The table lists shear modulus and lattice parameter a for 14 crystals with the Heusler structure, calculated at the PBEsol level with VASP.

| crystal | shear modulus (GPa) | a (Å) |
|---|---|---|
| NbGaNi2 | 43.9 | 5.91 |
| TiGaCu2 | 50.8 | 5.94 |
| LuInPd2 | 40.3 | 6.62 |
| LaTlHg2 | 14.5 | 7.43 |
| AlGaRu2 | 111.1 | 5.97 |
| AlFe2Mo | 73.6 | 5.78 |
| MgZnAg2 | 28.1 | 6.38 |
| TiMnRh2 | 82.8 | 6.06 |
| TiInAu2 | 24.5 | 6.56 |
| CsNa2Bi | 8.4 | 8.12 |
| LiCdAg2 | 11.9 | 6.47 |
| TaFe2W | 60.2 | 6.00 |
| LiIn2Ru | 46.2 | 6.43 |
| HfVMn2 | 76.0 | 5.96 |

AlGaRu2 has the highest shear modulus (111.1 GPa), CsNa2Bi the lowest (8.4 GPa). Where the lattice parameter a is larger, the shear modulus is usually lower. Compared with NbGaNi2, TiMnRh2 has a larger lattice parameter a, 6.06 Å against 5.91 Å, but a higher shear modulus, 82.8 GPa against 43.9 GPa. Crystals that contain gallium (3 in total) average 68.6 GPa in shear modulus, the others 42.4 GPa.